The table below lists the band gap and mean nearest-neighbour distance of 10 crystals that contain sulfur, calculated with r2SCAN in VASP. I added the mean atomic mass for comparison. It comes from the formula, not from the calculations.

```
crystal              band gap (eV)  mean nearest-neighbour distance (Å)  mean atomic mass (u)
LiS (P6_3/mmc)                 1.4                               2.3606                  19.5
Al2CS (P-4m2)                  0.8                               2.0665                  24.5
CoAsS (Pca2_1)                 1.1                               2.2788                  55.3
Cu2SnS3 (Imm2)                 0.0                               2.3171                  57.0
Zr2SO (P-6m2)                  0.0                               2.4581                  57.6
CsInMoS4 (F-43m)               1.0                               2.6581                  67.4
Ge3Se2S (Immm)                 0.0                               2.7460                  68.0
CdCu2SnSe2S2 (Fmm2)            0.2                               2.3883                  72.5
In4CdP4S (R3m)                 0.9                               2.5332                  72.8
Cd5Hg3Te6SeS (P1)              0.3                               2.7230                 127.5
```

On the whole, the mean nearest-neighbour distance tends to be larger where the mean atomic mass is higher. This does not hold for CoAsS and LiS. Although CoAsS has a higher mean atomic mass, 55.3 u against 19.5 u, its mean nearest-neighbour distance of 2.2788 Å is smaller than the 2.3606 Å of LiS. The mean nearest-neighbour distance ranges from 2.0665 Å for Al2CS to 2.7460 Å for Ge3Se2S.